# Computed isotopically pure lattice thermal conductivity at 300 K and minimum direct gap across crystals of three elements

This table holds calculated isotopically pure lattice thermal conductivity at 300 K and minimum direct gap for 10 crystals of three elements. The method was r2SCAN, and the program was the unnamed code.

```
crystal   structure  lattice thermal conductivity at 300 K, single isotopes (W/(m K))  minimum direct gap (eV)
HgZnTe2        P3m1                                                                 2                     0.39
SiGeSn         C2/m                                                                30                     0.54
Ga5InN6        P3m1                                                               107                     1.19
Al2SbAs      Pmn2_1                                                                42                     1.22
CdSiP2        I-42d                                                                14                     1.60
MgZn2Te3     Cmc2_1                                                                10                     2.10
ZrGeO4       Pmn2_1                                                                10                     2.66
MgHfN2         R-3m                                                                20                     2.77
LuVO4        I4_1/a                                                                 6                     2.94
MgZnS2       Pmc2_1                                                                15                     3.31
```

No clear trend links the isotopically pure lattice thermal conductivity at 300 K to the minimum direct gap here.